All 7 crystals of 5 elements in the table were run through UPET 0.3.1 with PET-OMat-S to obtain their minimum optical phonon frequency, longitudinal speed of sound and Debye temperature.

```
crystal	structure	min. optical phonon at Γ (cm⁻¹)	longitudinal speed of sound (km/s)	elastic Debye temperature (K)
ZrTi2NbSi6Ge2	C2	139.10	7.00	562.4
ZrHfTaNbO8	Cmm2	72.83	6.46	465.5
Zr2PdPtSiGe	Pmm2	103.56	5.05	326.3
Ni2PbAs2H2O10	C2/m	69.88	4.78	376.9
ScAlCdTe2S2	C2	42.91	3.22	184.2
Ge3PbTe2SeS	Pm	37.60	2.93	173.8
Mg2Hg6Te6SeS	R3m	12.40	2.82	146.0
```

There is a general tendency for a higher Debye temperature to come with a higher longitudinal speed of sound. Compared with Zr2PdPtSiGe, Ni2PbAs2H2O10 has a higher Debye temperature, 376.9 K against 326.3 K, and nevertheless a lower longitudinal speed of sound, 4.78 km/s against 5.05 km/s.